The table below lists the defect formation energy and maximum shift of a host atom of 7 oxygen vacancies, calculated at the MACE-MPA-0 level with MACE.

```
crystal      crystal structure                                                                              defect  defect formation energy (eV)  max. shift of a host atom (Å)
BaSrNb2O6               P4/mmm                                           O vacancy (site 3 of 3), cell of 29 atoms                           5.7                           0.04
ZrTiO4                  P2_1/m                                           O vacancy (site 1 of 4), cell of 23 atoms                           6.0                           0.17
Ba2TiNbO6               P4/mmm                                          O vacancy (next to 2 Ti), cell of 29 atoms                           5.7                           0.18
Ir3RuO8                   Cmmm                                           O vacancy (site 2 of 3), cell of 23 atoms                           3.8                           0.20
ZrNbO4                   P-4m2  O vacancy (4-fold site), −2.4% biaxial strain in the (001) plane, cell of 23 atoms                           4.3                           0.33
K3NdP2O8                P2_1/m                                           O vacancy (site 6 of 6), cell of 27 atoms                           5.0                           0.33
Si3GeSn4O16               Imm2                                           O vacancy (site 5 of 8), cell of 23 atoms                           4.1                           0.68
```

Of all entries, the O vacancy in ZrTiO4 shows the highest defect formation energy, 6.0 eV, and the O vacancy in Ir3RuO8 the lowest, 3.8 eV. In general, a larger maximum shift of a host atom goes along with a lower defect formation energy in this set. This trend does not hold for every pair, however. Of the O vacancy in ZrNbO4 and the O vacancy in Ir3RuO8, the O vacancy in ZrNbO4 has the larger maximum shift of a host atom (0.33 Å against 0.20 Å), yet its defect formation energy (4.3 eV) is higher than that of the O vacancy in Ir3RuO8 (3.8 eV). Defect energies are for neutral defects and for atoms exchanged with the pure elements.